Effective hole mass and minimum direct gap in crystals that contain silicon, computed values

Calculated values only: effective hole mass and minimum direct gap of 11 crystals that contain silicon, obtained with Quantum ESPRESSO at the PBE level. Geometries come from an earlier relaxation with PBEsol.

| crystal | structure | hole mass (mₑ) | minimum direct gap (eV) |
|---|---|---|---|
| HfSiO4 | I4_1/amd | 2.393 | 5.988 |
| Si3GeO8 | P3m1 | 1.792 | 4.767 |
| Y2SiGeO7 | Cm | 2.982 | 4.617 |
| Li2TiSiO5 | P4/nmm | 1.540 | 3.749 |
| SiGeSn2O6 | R3 | 0.496 | 3.086 |
| HfSi2GeO8 | Cmm2 | 1.742 | 2.735 |
| Si2GeSnO8 | Immm | 1.374 | 2.515 |
| ZrSi2GeO8 | Cmm2 | 1.774 | 2.507 |
| Si5SnC6 | P3m1 | 0.615 | 2.388 |
| TiSiC2 | P3m1 | 0.342 | 1.076 |
| TiSiC2 | P-4m2 | 1.214 | 0.445 |

Between TiSiC2 (P3m1) (0.342 mₑ) and Y2SiGeO7 (2.982 mₑ) lies the whole spread of effective hole mass in this table. Broadly, where the minimum direct gap is larger, the effective hole mass is larger too. Not every pair fits. SiGeSn2O6 has 3.086 eV for the minimum direct gap and ZrSi2GeO8 has 2.507 eV, but the effective hole mass of SiGeSn2O6 (0.496 mₑ) is smaller than that of ZrSi2GeO8 (1.774 mₑ). The 8 crystals that contain oxygen have a mean effective hole mass of 1.762 mₑ. The others average 0.724 mₑ.